### Point defects in crystals that contain nitrogen compared by maximum gap near the Fermi level, defect formation energy and outward shift of the neighbours

This table gathers the maximum gap near the Fermi level, defect formation energy and outward shift of the neighbours of 11 point defects in crystals that contain nitrogen, all computed at the PBE level with Quantum ESPRESSO 7.5.

```
crystal      crystal structure                                                                    defect  max. gap near the Fermi level (eV)  defect formation energy (eV)  mean outward shift of neighbours (Å)
ScInN2                    R-3m                                       Sc-on-In antisite, cell of 28 atoms                                1.75                         -4.40                                 -0.05
GaAlN2                    P3m1                                       Al-on-Ga antisite, cell of 36 atoms                                2.80                         -1.88                                 -0.05
ScAlGa2N4                 P3m1                         Al-on-Ga antisite (site 1 of 2), cell of 32 atoms                                2.51                         -1.77                                 -0.05
ScGaN2                    Pmmn                                        N-on-Ga antisite, cell of 32 atoms                                0.54                          4.92                                  0.04
AlGaIn2N4                I-42m                                       Ga-on-Al antisite, cell of 32 atoms                                0.56                          1.79                                  0.05
YSc3Al2N6                 P3m1                                 N vacancy (site 5 of 6), cell of 47 atoms                                0.27                          3.45                                  0.07
Sc2Al3In3N8               Cmm2                         In-on-Sc antisite (site 1 of 2), cell of 32 atoms                                1.45                          3.35                                  0.07
BN                       I-4m2  B-on-N antisite, −2% biaxial strain in the (001) plane, cell of 32 atoms                                2.17                         10.17                                  0.09
YAl2N3                   P-3m1                                        Y-on-Al antisite, cell of 24 atoms                                0.58                          0.21                                  0.13
ScN                  rock salt                                              Sc vacancy, cell of 53 atoms                                0.26                          9.09                                  0.14
InAlN2                  Pmc2_1                                              Al vacancy, cell of 31 atoms                                0.73                          8.88                                  0.31
```

A mean outward shift of the neighbours of 0.00 Å is found for the 4 entries that contain gallium, compared with 0.11 Å for the rest. Broadly speaking, defect formation energy and outward shift of the neighbours increase together in this table.

The trend fails for the N-on-Ga antisite in ScGaN2 against the Y-on-Al antisite in YAl2N3: the N-on-Ga antisite in ScGaN2 leads in defect formation energy (4.92 eV against 0.21 eV), but its outward shift of the neighbours is smaller (0.04 Å against 0.13 Å). A further departure from the trend concerns the B-on-N antisite in BN and the Al vacancy in InAlN2. Although the defect formation energy of the B-on-N antisite in BN is higher, at 10.17 eV compared with 8.88 eV, its outward shift of the neighbours is smaller, with 0.09 Å against 0.31 Å for the Al vacancy in InAlN2.

All defects are taken to be neutral. Their energies are given for atoms exchanged with the pure elements.